For 11 crystals of space group P-6m2 that contain tin, the table gives the volume per atom and formation energy that PBEsol calculations in Quantum ESPRESSO 7.5 yield. The mean atomic mass in the table follows from the formula rather than from the calculations.

\begin{tabular}{lrrr}
\hline
crystal & volume per atom (Å³) & formation energy (eV/atom) & mean atomic mass (u) \\
\hline
MgIn2SnO6 & 12.59 & -1.7399 & 47 \\
ZnIn2SnO6 & 12.65 & -1.4775 & 51 \\
In2CuSnO6 & 12.43 & -1.3095 & 51 \\
Sc2AgSnN4 & 13.66 & -0.6292 & 47 \\
Ti4GaSn & 16.69 & -0.4082 & 63 \\
Ti12GaIn2Sn & 17.03 & -0.2569 & 62 \\
AlAu2Sn & 20.27 & -0.2473 & 135 \\
Sn2SbI & 32.61 & -0.2236 & 122 \\
V4Ge3SnH4 & 10.78 & -0.2015 & 45 \\
Mn2SiSn & 15.62 & -0.0884 & 64 \\
Ge3Sn & 25.72 & 0.0521 & 84 \\
\hline
\end{tabular}

Of all entries, Sn2SbI has the largest volume per atom, at 32.61 Å³, and V4Ge3SnH4 the smallest volume per atom, at 10.78 Å³. As a rule, the volume per atom is larger where the mean atomic mass is higher. In2CuSnO6 runs against this tendency: its mean atomic mass is higher than that of Sc2AgSnN4 (51 u against 47 u), yet its volume per atom is smaller (12.43 Å³ against 13.66 Å³). The 3 crystals that contain oxygen have a mean volume per atom of 12.56 Å³, the others a mean of 19.05 Å³.